# Computed maximum atomic spin moment and band gap on the k-point mesh for crystals that contain potassium

The table below collects the maximum atomic spin moment and band gap on the k-point mesh for 8 crystals that contain potassium, computed with r2SCAN in VASP 6.6.1. Just so it's clear where the structures come from, they had been relaxed with PBE+U beforehand, not with the method used for these values. Gaps under 0.1 eV are given as zero.

| crystal | max. spin moment of an atom (μB) | gap on the k-point mesh (eV) |
|---|---|---|
| KBa3V4O12 (Pmmm) | 1.2 | 0.0 |
| K3Fe2CoF9 (P4/mmm) | 3.8 | 0.0 |
| K4V5O12 (P-3m1) | 2.0 | 0.2 |
| K2MnB4O9 (C2) | 2.9 | 1.0 |
| K3CoF6 (I4/mmm) | 3.2 | 1.1 |
| K2CoO2 (P2_1/c) | 2.4 | 1.8 |
| CsKNi2F6 (P4/mmm) | 1.7 | 3.1 |
| KScNiF6 (Imma) | 1.8 | 3.2 |

Here's one grouping: 4 crystals that contain oxygen, with a mean band gap on the k-point mesh of 0.8 eV, and the others, with a mean of 1.9 eV. Sorting these crystals by maximum atomic spin moment tells us nothing clear about their band gap on the k-point mesh.